Computed band gap, lattice parameter c and mean nearest-neighbour distance across crystals of space group I-42m that contain oxygen

Below are 9 crystals of space group I-42m that contain oxygen with their band gap, lattice parameter c and mean nearest-neighbour distance, as calculated using the unnamed plane-wave code with r2SCAN+rVV10.

| crystal | band gap (eV) | c (Å) | mean nearest-neighbour distance (Å) |
|---|---|---|---|
| TiTa2SnO8 | 0.37 | 11.1100 | 1.94 |
| KPb2BiO6 | 1.23 | 8.5897 | 2.24 |
| KTi2BiO6 | 2.53 | 7.8811 | 2.07 |
| KZr2BiO6 | 2.81 | 8.3837 | 2.19 |
| KHf2BiO6 | 2.83 | 8.3166 | 2.18 |
| LaGa2BiO6 | 2.90 | 7.8304 | 2.06 |
| LaScGa2O6 | 3.59 | 7.6250 | 2.02 |
| LaLuGa2O6 | 4.32 | 7.7174 | 2.04 |
| ZnBe3O4 | 5.15 | 7.8204 | 1.69 |

- Of all entries, ZnBe3O4 has the largest band gap at 5.15 eV, while TiTa2SnO8 has the smallest at 0.37 eV.
- As a general tendency, a larger band gap goes with a smaller lattice parameter c in this table.
- Against the tendency, ZnBe3O4 shows a larger band gap than LaScGa2O6 (5.15 eV vs. 3.59 eV), while its lattice parameter c is larger (7.8204 Å vs. 7.6250 Å).
- Along the series KTi2BiO6 2.53 eV, KZr2BiO6 2.81 eV, KHf2BiO6 2.83 eV, one element moves down its group and the band gap rises at each step.